**Crystals of three elements: formation energy, volume per atom and net spin moment per atom**

For 6 crystals of three elements we have calculated the formation energy, volume per atom and net spin moment per atom with PBE, using VASP, and the results are collected in the following table. One column stands apart: the mean atomic mass is fixed by the formula and is not a result of the calculations.

| crystal | structure | formation energy (eV/atom) | volume per atom (Å³) | net moment per atom (μB) | mean atomic mass (u) |
|---|---|---|---|---|---|
| Ga13Co4P4 | F-43m | −0.06 | 16.1 | 0.000 | 60 |
| Ti6V13Ga7 | R-3m | −0.09 | 14.9 | 0.000 | 55 |
| V4Co4Ge7 | I4/mmm | −0.23 | 13.4 | 0.000 | 63 |
| ZrCo3Si7 | R-3c | −0.49 | 13.1 | 0.000 | 42 |
| Ti4Ni4Si7 | I4/mmm | −0.71 | 13.0 | 0.000 | 42 |
| Hf6Co16Si7 | Fm-3m | −0.69 | 12.5 | 0.000 | 76 |

The largest volume per atom in the table belongs to Ga13Co4P4 (16.1 Å³), the smallest to Hf6Co16Si7 (12.5 Å³). On the whole, the formation energy is higher where the volume per atom is larger. This is a tendency, not a strict law.

Compare Ti4Ni4Si7 with Hf6Co16Si7. The volume per atom is 13.0 Å³ for Ti4Ni4Si7 and 12.5 Å³ for Hf6Co16Si7, so that of Ti4Ni4Si7 is larger. Even so, the formation energy of Ti4Ni4Si7, −0.71 eV/atom, is lower than that of Hf6Co16Si7, −0.69 eV/atom. The 3 crystals that contain silicon have a mean volume per atom of 12.9 Å³, the others one of 14.8 Å³.